**Computed Fermi velocity, mean nearest-neighbour distance, density and density of states near the Fermi level of crystals that contain silicon**

The following Fermi velocity, mean nearest-neighbour distance, density and density of states near the Fermi level of 12 crystals that contain silicon were calculated with GPAW 26.7.0 at the MS2 level.

```
crystal,mean Fermi velocity (×10⁵ m/s),mean nearest-neighbour distance (Å),density (g/cm³),DOS within 0.2 eV of the Fermi level (states/eV per atom)
Os3Si (Fm-3m),2.88,2.606,18.2,1.27
TaPtSi (half-Heusler),2.81,2.575,12.8,1.12
TiTaSi (half-Heusler),3.80,2.649,7.5,0.91
TiSi2 (fluorite),4.83,2.571,3.3,0.77
RuSi2 (fluorite),5.82,2.449,5.8,0.74
TaNiSi (half-Heusler),3.99,2.431,10.0,0.69
Mo3Si (Fm-3m),4.72,2.667,9.0,0.67
TiVSi2 (Cmmm),3.67,2.516,4.7,0.59
TaSi (rock salt),6.62,2.557,10.4,0.56
CoSi2 (fluorite),7.68,2.310,5.0,0.33
SiGe (NiAs type),12.00,2.598,4.8,0.33
NiSi2 (fluorite),6.31,2.340,4.8,0.30
```

A higher Fermi velocity generally goes with a lower density of states near the Fermi level across these crystals. Compare TiSi2 with TiVSi2: the Fermi velocity is 4.83 ×10⁵ m/s against 3.67 ×10⁵ m/s, while the density of states near the Fermi level is 0.77 states/eV per atom against 0.59 states/eV per atom, so the density of states near the Fermi level of TiSi2 is higher despite its higher Fermi velocity. Os3Si has the highest density of states near the Fermi level in the table (1.27 states/eV per atom), and NiSi2 has the lowest density of states near the Fermi level (0.30 states/eV per atom).